Table of density, density of states near the Fermi level, formation energy and volume per atom for crystals that contain niobium

Here are 6 crystals that contain niobium. For each one we give the density, density of states near the Fermi level, formation energy and volume per atom, calculated with RPBE in Quantum ESPRESSO.

```
crystal	density (g/cm³)	DOS within 0.2 eV of the Fermi level (states/eV per atom)	formation energy (eV/atom)	volume per atom (Å³)
TaNbN2 (P-6m2)	11.32	0.1	-0.99	11.07
TaNbN (P3m1)	11.51	0.4	-0.72	13.85
TaNbP2 (P-6m2)	8.62	0.2	-0.95	16.17
NbRu (CsCl type)	9.95	1.7	-0.18	16.19
TaNbC2 (P-6m2)	10.52	0.9	-0.21	11.75
NbN (WC type)	8.03	0.1	-0.99	11.05
```

Sort the crystals by the density of states near the Fermi level, and the density shows no clear pattern.